## Crystals of space group P-6m2 compared by Fermi velocity and density of states near the Fermi level

FLEUR MaX-R8.1 calculations with PBE gave the Fermi velocity and density of states near the Fermi level of the 7 crystals of space group P-6m2 in the table. Geometries come from an earlier relaxation with r2SCAN. The mean atomic mass is taken from the formula, not computed.

| crystal | mean Fermi velocity (×10⁵ m/s) | DOS within 0.2 eV of the Fermi level (states/eV per atom) | mean atomic mass (u) |
|---|---|---|---|
| Cd2AsCl | 3.760 | 0.272 | 83.80 |
| CuAu2Sn | 9.334 | 0.346 | 144.05 |
| Cd2AsI | 4.747 | 0.227 | 106.66 |
| CuPd2Sn | 6.268 | 0.408 | 98.77 |
| Cd2AsBr | 4.197 | 0.239 | 94.91 |
| HfMoN2 | 4.486 | 0.427 | 75.61 |
| TiMoN2 | 4.210 | 0.446 | 42.96 |

The Fermi velocity ranges from 3.760 ×10⁵ m/s for Cd2AsCl to 9.334 ×10⁵ m/s for CuAu2Sn. Sorting by mean atomic mass roughly sorts by Fermi velocity as well, with higher Fermi velocities mostly among crystals of higher mean atomic mass. The tendency fails for Cd2AsCl compared with TiMoN2. Its mean atomic mass is higher (83.80 u against 42.96 u), but its Fermi velocity is lower (3.760 ×10⁵ m/s against 4.210 ×10⁵ m/s). The series Cd2AsCl 3.760 ×10⁵ m/s, Cd2AsBr 4.197 ×10⁵ m/s, Cd2AsI 4.747 ×10⁵ m/s shows the Fermi velocity increasing steadily as the changing element moves down its group. Crystals that contain cadmium (3 in the table) average 4.235 ×10⁵ m/s in Fermi velocity, while the others average 6.074 ×10⁵ m/s.